Logged here are 15 films that contain oxygen with their band gap and ionisation energy, computed at the HSE06 level using VASP 6.6.1. The geometries used here come from an earlier relaxation with PBE.

| crystal | crystal structure | film | band gap (eV) | ionisation energy (eV) |
|---|---|---|---|---|
| SiGeO4(110) | C222_1 | 15.2 Å | 5.8 | 9.59 |
| GeSnO4(110) | I4_1md | 9.4 Å | 3.2 | 9.32 |
| SrSb2O6(11-20) | P-31m | 8.0 Å | 3.5 | 8.31 |
| LaVO4(100) | I4_1/amd | 11.3 Å | 4.3 | 8.02 |
| LaBO3(010) | P2_1/m | 10.3 Å | 5.5 | 7.49 |
| SiGeN2O(010) | Cm | 7.5 Å | 2.9 | 7.38 |
| Ge2N2O(110) | Imm2 | 5.9 Å | 2.6 | 7.31 |
| Si2N2O(010) | Cmc2_1 | 5.5 Å | 3.9 | 7.27 |
| SrBiBrO2(100) | Cmcm | 5.9 Å | 3.6 | 7.12 |
| ZnCdO2(11-20) | P3m1 | 6.9 Å | 2.2 | 6.80 |
| Mg5Zn2O7(110) | – | 10 Å, Zn at the surface | 2.6 | 6.71 |
| ZrO2(100) | P4_2/nmc | 16.3 Å | 5.0 | 6.67 |
| MgO(10-10) | P6_3/mmc | 12.2 Å | 4.5 | 6.38 |
| Mg3ZnO4(110) | P4/mmm | 6.4 Å | 3.8 | 5.93 |
| Mg2ZnO3(001) | Immm | 18.1 Å | 2.9 | 5.47 |

Sorting by band gap does not bring the ionisation energy into any recognisable order here. Mean band gap: 2.9 eV for the 4 crystals that contain zinc, 4.1 eV for all the others.